**Results for crystals that contain selenium: band gap and effective electron mass**

We calculated the band gap and effective electron mass of 8 crystals that contain selenium with r2SCAN+rVV10 in VASP 6.6.1 and give the results in the table. Before these calculations, the structures had been relaxed with PBE+D3(BJ).

```
crystal,structure,band gap (eV),electron mass (mₑ)
TiSn2Se3S3,P3m1,0.45,0.8
ScBiTeSe2,R3m,0.86,0.7
MoSeS,P6_3mc,0.77,0.5
Hf2Se3S,P3m1,0.60,0.5
W2Se3S,P3m1,0.90,0.5
As4Se3S3,Cm,0.91,0.3
GaIn3Se4,P3m1,0.70,0.1
In4TeSeS2,P3m1,0.52,0.1
```

Of the crystals in the table, As4Se3S3 has the largest band gap, 0.91 eV, and TiSn2Se3S3 the smallest, 0.45 eV. Knowing the effective electron mass of a crystal in this set says little about its band gap.